Calculated mean nearest-neighbour distance and work function for films with (010) faces

Calculations with WC in SIESTA were carried out for 10 films with (010) faces. The table lists the resulting mean nearest-neighbour distance and work function.

| crystal | crystal structure | film | mean nearest-neighbour distance (Å) | work function (eV) |
|---|---|---|---|---|
| CsK4(010) | C2/m | 14.7 Å | 4.3350 | 0.9 |
| In2TlSn3(010) | – | 10 Å, Tl at the surface | 3.2131 | 3.6 |
| In2CdSn3(010) | – | 10 Å, Cd at the surface | 3.0952 | 3.9 |
| InPdSn(010) | – | 7 Å, Sn at the surface | 2.8333 | 4.1 |
| In2Pd(010) | – | 7 Å, In at the surface | 2.8300 | 4.2 |
| InAuPd(010) | – | 7 Å, Au at the surface | 2.7517 | 4.7 |
| ZrMoP2(010) | Imm2 | 6.8 Å | 2.4977 | 4.3 |
| Pt2Si(010) | Pnma | 5.5 Å | 2.3897 | 5.0 |
| FeCo(010) | Cmme | 7.9 Å | 2.3805 | 4.7 |
| PdS2(010) | Pbca | 8.4 Å | 2.1639 | 4.9 |

The mean nearest-neighbour distance ranged from 2.1639 Å for PdS2(010) to 4.3350 Å for CsK4(010). Crystals with a larger mean nearest-neighbour distance generally had a smaller work function. InAuPd(010) and ZrMoP2(010) went against this trend. InAuPd(010) had the larger mean nearest-neighbour distance of the two (2.7517 Å against 2.4977 Å), yet its work function was larger: 4.7 eV against 4.3 eV.